Calculated values of maximum atomic spin moment, distance to the site's neighbours and gap between filled and empty levels for boron-doped crystals

Using the unnamed code with r2SCAN, I obtained the maximum atomic spin moment, distance to the site's neighbours and gap between filled and empty levels of 16 boron-doped crystals, listed in the table below.

```
crystal   crystal structure                            defect  max. spin moment of an atom (μB)  mean distance to neighbours (Å)  gap between filled and empty levels (eV)
BaO2                 I4/mmm         B-doped, cell of 24 atoms                              0.08                           1.2940                                     0.000
ZrSiO4               I4_1/a         B-doped, cell of 60 atoms                              0.17                           1.5034                                     0.000
Mg2GeO4              spinel         B-doped, cell of 56 atoms                              0.18                           1.5329                                     0.000
GeS2                   Fdd2         B-doped, cell of 36 atoms                              0.18                           1.9267                                     0.205
CaC2                   C2/m         B-doped, cell of 24 atoms                              0.18                           1.3620                                     1.103
ZrSiC2                 P3m1         B-doped, cell of 48 atoms                              0.18                           2.0593                                     0.000
MgSiN2               Pna2_1         B-doped, cell of 32 atoms                              0.26                           1.6106                                     0.000
Ge3N4                  P31c         B-doped, cell of 28 atoms                              0.28                           1.6088                                     0.000
CsCSN                  Pnma         B-doped, cell of 32 atoms                              0.29                           1.3192                                     0.799
AlWO4                  C2/m         B-doped, cell of 36 atoms                              0.29                           2.0360                                     0.615
MgGeN2               Pna2_1         B-doped, cell of 32 atoms                              0.34                           1.6204                                     0.250
In2Ge2O7               C2/m         B-doped, cell of 33 atoms                              0.40                           1.4857                                     1.011
ZnMoO4                    –  B-doped, sheet, cell of 36 atoms                              0.44                           1.7379                                     0.377
Y2Si2O7                C2/m         B-doped, cell of 33 atoms                              0.56                           1.4881                                     0.742
In2Si2O7               C2/m         B-doped, cell of 44 atoms                              0.56                           1.4824                                     0.821
Mg2SiO4              Cmc2_1         B-doped, cell of 42 atoms                              0.60                           2.0443                                     1.306
```

The maximum atomic spin moment and the gap between filled and empty levels mostly rise together in this table: a larger maximum atomic spin moment usually goes with a larger gap between filled and empty levels. This does not hold for B-doped MgGeN2 and B-doped CaC2. Although the maximum atomic spin moment of B-doped MgGeN2 is larger (0.34 μB compared with 0.18 μB), its gap between filled and empty levels of 0.250 eV is smaller than the 1.103 eV of B-doped CaC2.